For 14 crystals that contain nickel, the formation energy, maximum zone-centre phonon frequency without LO shift and mean nearest-neighbour distance below were calculated with MACE-MPA-0 using MACE.

```
crystal          structure  formation energy (eV/atom)  max. phonon at Γ, no LO shift (cm⁻¹)  mean nearest-neighbour distance (Å)
Ni5Pd3Si8               Pm                     −0.4985                                375.48                               2.3291
CoNiIrSi6             P3m1                     −0.4458                                360.02                               2.3365
CoNiOsSi6             Imm2                     −0.3634                                377.93                               2.3454
Ni5Ru2Si2Ge2          P3m1                     −0.2749                                366.04                               2.3609
NiPtRuSi6             P3m1                     −0.3733                                331.06                               2.3955
Ti2NiWSi4               Pm                     −0.4639                                421.95                               2.4082
MnFeNi2              F-43m                      0.0620                                222.74                               2.4636
Fe4CoNi               Amm2                     −0.0027                                277.43                               2.4675
Al3Ni2Cu              Cmmm                     −0.5092                                328.13                               2.4913
ScNiAs        half-Heusler                     −0.9766                                258.97                               2.5200
Ni3Ag2                R-3m                      0.2170                                255.40                               2.5507
In3Ni3Sn2             Pmm2                      0.0432                                274.70                               2.5512
AlCd2Ni                 Pm                     −0.0591                                286.16                               2.5718
In3Ni4Ag3             P2/m                      0.0471                                207.76                               2.6127
```

- A larger mean nearest-neighbour distance tends to go with a lower maximum zone-centre phonon frequency without LO shift.
- AlCd2Ni is an exception: its mean nearest-neighbour distance is larger than that of MnFeNi2 (2.5718 Å against 2.4636 Å), yet its maximum zone-centre phonon frequency without LO shift is higher (286.16 cm⁻¹ against 222.74 cm⁻¹).
- Of these crystals, Ti2NiWSi4 has the highest maximum zone-centre phonon frequency without LO shift, at 421.95 cm⁻¹, and In3Ni4Ag3 the lowest maximum zone-centre phonon frequency without LO shift, at 207.76 cm⁻¹.

Whether each of these crystals can be made is not settled by such calculations, and some are known only on paper.